# Calculated volume per atom and density for crystals of space group Amm2

The table below lists volume per atom and density for 8 crystals of space group Amm2, calculated with SevenNet-l3i5 in SevenNet 0.13.0.

```
crystal      volume per atom (Å³)  density (g/cm³)
Ni3PdPt2Si3                13.352            10.46
BaTi2PbO6                  13.312             6.69
MgCd3O4                    15.840             5.58
Rh3OsB8                     9.251             8.76
TiPbSO2                    16.178             6.55
Ti3CoPd2Ge3                15.102             7.74
TiNiSi4                    13.373             4.53
BaCaTi2O6                  12.695             4.83
```

The volume per atom ranges from 9.251 Å³ for Rh3OsB8 to 16.178 Å³ for TiPbSO2. The volume per atom does not follow the density in any evident way here. Dividing the mean atomic mass (in u) by the volume per atom (in Å³) and multiplying by 1.6605 yields the density in g/cm³.